**Computed distance to the site's neighbours and density of states near the Fermi level for point defects in crystals that contain silicon**

This table lists 12 point defects in crystals that contain silicon. For each one it gives the distance to the site's neighbours and density of states near the Fermi level. All values were calculated with PBEsol in VASP.

| crystal | crystal structure | defect | mean distance to neighbours (Å) | DOS within 0.4 eV of the Fermi level (states/eV per atom) |
|---|---|---|---|---|
| PdPtSi | I-4m2 | Al-doped, cell of 24 atoms | 2.50 | 0.37 |
| CoCuSi4 | R-3m | Ni-doped, cell of 24 atoms | 2.34 | 0.30 |
| ZrCo2Si2 | I4/mmm | 10% Fe | 2.21 | 0.58 |
| Ni4Si3Ge | R3 | 6.25% Pd | 2.66 | 0.39 |
| TiSi2 | Fddd | 8.33% Nb | 2.68 | 0.33 |
| Si5Ge4Sn | R3m | 25% Sb | 2.62 | 0.35 |
| Pt2Si | P31m | Sb-doped, cell of 27 atoms | 2.65 | 0.15 |
| YTiSi | P4/nmm | 25% Al | 2.88 | 1.16 |
| CaSi2 | R-3m | Sc-doped, cell of 24 atoms | 2.92 | 0.26 |
| Ti3Co3SiGe2 | P-62m | 16.7% Ru | 2.66 | 0.76 |
| NiPt3Si4 | Pm | 25% Sb | 2.75 | 0.32 |
| Si7Ge4C3 | Imm2 | 14.3% Ga | 2.07 | 0.15 |

Here's a pair worth a look. Distance to the site's neighbours: 2.68 Å for TiSi2 with 8.33% Nb, 2.66 Å for Ti3Co3SiGe2 with 16.7% Ru. Close. Density of states near the Fermi level: 0.33 states/eV per atom and 0.76 states/eV per atom. Not close. What about the distance to the site's neighbours and the density of states near the Fermi level? In this table I don't see a clear link between them.